### Calculated band gap, effective electron mass and effective hole mass of crystals that contain antimony

The table below lists the band gap, effective electron mass and effective hole mass of 9 crystals that contain antimony, calculated with rSCAN in VASP 6.6.1. All calculations use structures relaxed beforehand with PBE. These results say nothing about whether each crystal can be made. Several exist only on paper.

```
crystal      structure  band gap (eV)  electron mass (mₑ)  hole mass (mₑ)
GaAlSb2             Cm            0.8                0.13           0.117
AlGaSbAs           R3m            0.6                0.09           0.127
Al2SbAs            R3m            0.8                0.12           0.212
Al6Sb3AsP2          Cm            0.7                0.16           0.235
AlGa2Sb2P         Imm2            0.5                0.06           0.112
Al3In2Sb4As       Imm2            0.7                0.06           0.125
Al4Sb3As          P3m1            0.6                0.13           0.235
Al5Sb4P            R3m            0.5                0.17           0.216
Al3Ga2Sb4As       Imm2            0.7                0.16           0.131
```

Crystals with a larger effective electron mass mostly have a larger effective hole mass as well. One case against the tendency: GaAlSb2, with a larger effective electron mass than AlGaSbAs (0.13 mₑ against 0.09 mₑ), has an effective hole mass of 0.117 mₑ, which is smaller than the 0.127 mₑ of AlGaSbAs.